# Point defects in crystals that contain tantalum: calculated density of states near the Fermi level and maximum atomic spin moment

Calculated values of the density of states near the Fermi level and maximum atomic spin moment are reported here for 6 point defects in crystals that contain tantalum. All calculations were carried out in VASP at the PBE level.

```
crystal    crystal structure                                      defect  DOS within 0.4 eV of the Fermi level (states/eV per atom)  max. spin moment of an atom (μB)
TaCo2               P6_3/mmc                  Al-doped, cell of 36 atoms                                                       1.41                             0.658
TaNbCo4                F-43m         Ta-on-Co antisite, cell of 24 atoms                                                       1.40                             0.003
Ta2Nb4C3               P-3m1                                    12.5% Mn                                                       0.46                             2.061
Ta3AlC2             P6_3/mmc                                    16.7% Fe                                                       0.31                             2.834
TaN                 P6_3/mmc                  Mn-doped, cell of 32 atoms                                                       0.29                             2.643
Ba2TaFeO6             P4/mmm  O vacancy (next to 2 Ta), cell of 29 atoms                                                       0.22                             3.536
```

Crystals with a larger maximum atomic spin moment tend to have a lower density of states near the Fermi level. This tendency is not followed by Al-doped TaCo2 and the Ta-on-Co antisite in TaNbCo4. Although Al-doped TaCo2 has the larger maximum atomic spin moment (0.658 μB, compared with 0.003 μB for the Ta-on-Co antisite in TaNbCo4), its density of states near the Fermi level of 1.41 states/eV per atom is higher than the 1.40 states/eV per atom of the Ta-on-Co antisite in TaNbCo4.